**Crystals of space group Imm2 that contain sulfur: calculated volume per atom and density**

For this exercise we take 14 crystals of space group Imm2 that contain sulfur and tabulate their volume per atom and density, values that were calculated with SevenNet-0 using SevenNet. Unlike the other columns, the mean atomic mass needs no calculation of this kind, since it follows from the formula.

```
crystal,volume per atom (Å³),mean atomic mass (u),density (g/cm³)
Be8S7O,13.74,20,2.36
Li4Ag4SO3,16.16,45,4.62
Li4Ag4S3O,20.66,48,3.83
Zn2CdSeS2,23.20,64,4.61
GaInTeS2,30.56,75,4.09
Ag2GeTeS2,25.96,80,5.12
Cd2HgS3,26.58,87,5.43
Cd3Se2S,28.67,88,5.09
ReMoTe2S2,22.96,100,7.25
GeSb2Te3S,30.86,104,5.62
Nb2PbS,19.36,106,9.11
MgHg2Te2S,32.28,119,6.11
ZnHg2Te2S,30.85,126,6.76
GeBi2Te3S,32.81,129,6.55
```

The volume per atom is largest for GeBi2Te3S, at 32.81 Å³, and smallest for Be8S7O, at 13.74 Å³. As a rule, though not without exceptions, a higher mean atomic mass goes together with a larger volume per atom in this table. Nb2PbS and GaInTeS2 go against this tendency. Nb2PbS has the higher mean atomic mass (106 u against 75 u), yet its volume per atom is smaller: 19.36 Å³ against 30.56 Å³. Compare GeSb2Te3S and Nb2PbS. Their mean atomic mass is almost equal (104 u and 106 u), while the volume per atom is 30.86 Å³ for the first and 19.36 Å³ for the second. If we split the table, the 3 crystals that contain oxygen come to a mean volume per atom of 16.85 Å³, and the remaining ones to 27.64 Å³.